Crystals of two elements: band gap, volume per atom, elastic constant C13 and elastic constant C33

Calculated with AM05 in SIESTA: band gap, volume per atom, elastic constant C13 and elastic constant C33 of 8 crystals of two elements.

```
crystal         band gap (eV)  volume per atom (Å³)  C13 (GPa)  C33 (GPa)
GeO2 (rutile)           0.926                   9.7      155.7      487.6
WN (WC type)            0.000                  10.1      284.6      768.3
TaN (WC type)           0.000                  10.6      158.8      868.0
As2O3 (P-3m1)           0.635                  11.7      125.5      170.9
HfO2 (rutile)           3.832                  12.4      155.8      482.8
Si3Ge (P-4m2)           0.314                  21.0       54.6      141.7
Si3Sn (P-4m2)           0.165                  23.6       50.0      120.7
NaIn2 (P6/mmm)          0.000                  25.9       21.9       31.3
```

868.0 GPa for TaN is the highest elastic constant C33 listed. The lowest is 31.3 GPa, for NaIn2. The table shows a tendency: a higher elastic constant C33 goes mostly with a higher elastic constant C13. GeO2 and HfO2 go against this. GeO2 has the higher elastic constant C33 (487.6 GPa against 482.8 GPa), yet its elastic constant C13 is lower: 155.7 GPa against 155.8 GPa.